Each of the 11 crystals that contain cobalt below was calculated with PET-OMat-S in UPET, and the table gives the resulting volume per atom and density.

```
crystal,volume per atom (Å³),density (g/cm³)
CoNi3Si8 (P4/mmm),13.1,4.9
Ti2AlCo (P4/mmm),14.7,5.1
TiTaAl3Co (Amm2),15.0,6.8
Al6CoRhRu4 (P4mm),13.2,7.6
GdCo3B2 (P6/mmm),11.0,9.0
Co3Cu2 (P3m1),11.2,9.0
CoNi2 (C2/m),10.8,9.1
Co2Ge (P6_3/mmc),11.6,9.1
Al2GaCo2Pt (Cmmm),12.9,9.4
CoAg2Sn (F-43m),17.0,9.6
TiCoRuW (P4mm),14.0,11.6
```

The volume per atom is largest for CoAg2Sn (17.0 Å³) and smallest for CoNi2 (10.8 Å³). The volumes per atom do not follow the densities in any clear way in these data. Mean atomic mass (u) divided by volume per atom (Å³), then multiplied by 1.6605, gives the density in g/cm³.